This table holds the electron affinity and minimum direct gap for 12 sheets that contain bismuth. None of it is measured: the numbers were computed with LDA, using PySCF. Before these calculations, all structures had been relaxed with PBE+D3(BJ).

<table>
<tr><th>crystal</th><th>form</th><th>electron affinity (eV)</th><th>minimum direct gap (eV)</th></tr>
<tr><td>Bi2S3</td><td>2 layers</td><td>4.75</td><td>1.250</td></tr>
<tr><td>BiSb3Te2Se4</td><td>single layer</td><td>4.85</td><td>1.090</td></tr>
<tr><td>Bi4Te3S3</td><td>single layer</td><td>5.32</td><td>0.719</td></tr>
<tr><td>BiI3</td><td>single layer</td><td>4.32</td><td>2.514</td></tr>
<tr><td>Bi2Te3</td><td>parallel, Te over Bi</td><td>4.59</td><td>0.710</td></tr>
<tr><td>BiSb3Te6</td><td>single layer</td><td>4.51</td><td>0.907</td></tr>
<tr><td>BiSb3Te4Se2</td><td>2 layers</td><td>4.67</td><td>0.474</td></tr>
<tr><td>Bi2Te2Se</td><td>turned 180°, Te over Te</td><td>4.71</td><td>0.873</td></tr>
<tr><td>BiSbTeSe2</td><td>parallel, Se over Sb</td><td>4.90</td><td>0.657</td></tr>
<tr><td>BiSbTe3</td><td>3 layers</td><td>4.69</td><td>0.342</td></tr>
<tr><td>BiSbTe2Se</td><td>parallel, Te over Sb</td><td>4.69</td><td>0.593</td></tr>
<tr><td>BiSbSe3</td><td>2 layers</td><td>5.21</td><td>0.410</td></tr>
</table>

Of all the entries, BiI3 has the largest minimum direct gap, at 2.514 eV, and BiSbTe3 has the smallest, at 0.342 eV. Do not look for a trend between the minimum direct gap and the electron affinity here, because the table does not show one. Split the table in two: the 9 crystals that contain tellurium average 0.707 eV in minimum direct gap, and the rest average 1.391 eV.